Median optical transition energy, refractive index at 589 nm, band gap and volume per atom across crystals of three elements

The table below lists 8 crystals of three elements with their median optical transition energy, refractive index at 589 nm, band gap and volume per atom, all of them calculated with PBEsol in VASP.

| crystal | structure | median optical transition energy (eV) | refractive index at 589 nm | band gap (eV) | volume per atom (Å³) |
|---|---|---|---|---|---|
| MgSiO3 | R-3 | 12.8 | 1.806 | 6.020 | 8.8 |
| TiNiO3 | R-3 | 3.8 | 3.474 | 0.772 | 9.8 |
| LiAlO2 | R3m | 9.7 | 1.895 | 2.000 | 10.1 |
| Ca2GeO4 | I4/mmm | 8.9 | 2.078 | 3.221 | 11.6 |
| Zn2GeO4 | I-42d | 8.8 | 2.195 | 1.897 | 12.1 |
| Mg4Se3O | Pm-3m | 5.9 | 2.731 | 1.456 | 18.0 |
| In12FeOs3 | Amm2 | 2.4 | 4.887 | 0.211 | 21.9 |
| CaWS4 | I4_1/a | 3.5 | 3.651 | 0.798 | 23.4 |

If you list the crystals by refractive index at 589 nm, the median optical transition energies come out in precisely the opposite order, without a single exception. If you run down the column, MgSiO3 has the highest median optical transition energy at 12.8 eV, and In12FeOs3 has the lowest at 2.4 eV.